### Table of bulk modulus, density and Young's modulus for crystals of three elements

The table below gives the bulk modulus, density and Young's modulus of 18 crystals of three elements, as calculated with SevenNet-l3i5 in SevenNet 0.13.0.

```
crystal    structure  bulk modulus (GPa)  density (g/cm³)  Young's modulus (GPa)
Si3GeO8         Immm               258.2            4.694                 409.84
HfWN2          P-3m1               324.2           14.363                 267.18
SnSb2O6           R3                39.1            5.409                  40.05
MnFeNi2         Pmmm               141.3            8.411                 167.50
Hf5MnAs4        C2/m               125.5           11.289                 125.41
Ru4Si3Ge          Pm               205.3            8.199                 189.21
TaW3Si5           Cm               215.4           10.951                 173.59
CdSnO3          C2/m                97.6            6.483                  68.92
LiBiO3          R-3c                95.9            6.970                 136.56
PdIrSi2       P2_1/m               157.3            9.882                 106.51
ZrHfN2            C2               253.4           10.340                 316.35
Ta6AlSi         Pm-3               175.7           13.795                 182.30
Gd2TeSe         R-3m                59.7            7.825                  58.63
LiBiO3           R32                89.4            7.069                 113.01
YGaN2         Pmc2_1               131.9            5.208                  89.50
Fe3NiSb4        P2/m               116.2            8.649                 110.36
Ca3La3Pb2       R-3m                31.6            5.930                  35.32
CoNiPt6       P4/mmm               237.9           18.250                 212.96
```

The values of bulk modulus lie between 31.6 GPa, found for Ca3La3Pb2, and 324.2 GPa, found for HfWN2. The bulk modulus generally increases with the Young's modulus. Where the Young's modulus is higher, the bulk modulus is for the most part higher too. The tendency does not hold for LiBiO3 (R-3c) and PdIrSi2. With a Young's modulus of 136.56 GPa, LiBiO3 (R-3c) lies above PdIrSi2 at 106.51 GPa, yet the bulk modulus of LiBiO3 (R-3c) is lower, with 95.9 GPa against 157.3 GPa. Taking separately the 3 crystals that contain nitrogen, one obtains a mean bulk modulus of 236.5 GPa. The remaining crystals give 136.4 GPa.